Below are calculated values of the Fermi velocities for 12 crystals of space group R-3m. The method is PW91, and the program is FLEUR MaX-R8.1. The geometry of each crystal was relaxed beforehand, using PBEsol. The mean atomic mass follows directly from the formula. No calculation is needed for it.

```
crystal,mean atomic mass (u),mean Fermi velocity (×10⁵ m/s)
Hg2TeSe,152,6.452
Zn2TeSe,84,6.227
LaPt2Si,139,6.192
TiSnC2,48,5.008
SiSn,73,4.386
NbRu,97,4.338
Fe2NiPt,91,3.544
NiPt,127,3.442
Fe2NiRu,68,2.937
Fe2SeO,52,2.323
NaRhO2,39,1.521
NaCdO2,42,1.155
```

In most cases, a higher Fermi velocity goes with a higher mean atomic mass. TiSnC2 does not fit the pattern when set beside NiPt. Its Fermi velocity is higher (5.008 ×10⁵ m/s against 3.442 ×10⁵ m/s). Its mean atomic mass is lower (48 u against 127 u). If only the 3 crystals that contain oxygen are counted, the mean Fermi velocity is 1.666 ×10⁵ m/s. The other crystals give a mean of 4.725 ×10⁵ m/s. The Fermi velocity of Hg2TeSe is 6.452 ×10⁵ m/s, the highest in the table. The Fermi velocity of NaCdO2 is 1.155 ×10⁵ m/s, the lowest.